# Linear thermal expansion coefficient at 300 K and isotopically pure lattice thermal conductivity at 300 K of crystals with the wurtzite structure

This table collects calculated values for 6 crystals with the wurtzite structure. The properties shown are linear thermal expansion coefficient at 300 K and isotopically pure lattice thermal conductivity at 300 K, and every value comes from PET-OMAD-S calculations in UPET.

| crystal | linear thermal expansion at 300 K (×10⁻⁶/K) | lattice thermal conductivity at 300 K, single isotopes (W/(m K)) |
|---|---|---|
| ZnTe | 10.2 | 18 |
| MgTe | 1.1 | 9 |
| CdSe | 4.1 | 8 |
| BeTe | 6.3 | 141 |
| SiC | 2.5 | 537 |
| BeO | 5.0 | 354 |

Sorting the crystals by isotopically pure lattice thermal conductivity at 300 K does not bring any order into the linear thermal expansion coefficient at 300 K. In this table, the two properties are not clearly related. Among these crystals, the linear thermal expansion coefficient at 300 K is largest for ZnTe, where it reaches 10.2 ×10⁻⁶/K. It is smallest for MgTe, at 1.1 ×10⁻⁶/K.